Density of states near the Fermi level and maximum shift of a host atom of point defects in crystals that contain copper

The density of states near the Fermi level and maximum shift of a host atom of 10 point defects in crystals that contain copper were calculated with PBE in GPAW, and the results are collected in the following table.

| crystal | crystal structure | defect | DOS within 0.4 eV of the Fermi level (states/eV per atom) | max. shift of a host atom (Å) |
|---|---|---|---|---|
| ZnCu3 | P-6m2 | Zn vacancy, cell of 35 atoms | 0.30 | 0.1 |
| Cu | hcp | H interstitial, cell of 37 atoms | 0.31 | 0.0 |
| AlCu | R-3m | Cu-on-Al antisite, cell of 32 atoms | 0.33 | 0.1 |
| MgCuAs | P4/nmm | As vacancy, cell of 23 atoms | 0.16 | 0.1 |
| Be4AlCu | Imm2 | Be-on-Al antisite, −4.5% biaxial strain in the (110) plane, cell of 36 atoms | 0.16 | 0.1 |
| MgZrCu2C2 | P4/mmm | Mg-on-Zr antisite, cell of 24 atoms | 0.44 | 0.1 |
| ZrCuSiAs | P4/nmm | As vacancy, cell of 31 atoms | 0.24 | 0.1 |
| BaGa4Cu3 | P4/mmm | Ba interstitial, cell of 33 atoms | 0.36 | 1.6 |
| Al2Cu | CdI2 type | Cu interstitial, cell of 28 atoms | 0.27 | 0.3 |
| Mn2CoCuSb2 | R3m | Mn vacancy (4-fold site), cell of 23 atoms | 0.43 | 0.1 |

No clear relation between maximum shift of a host atom and density of states near the Fermi level is apparent in this table.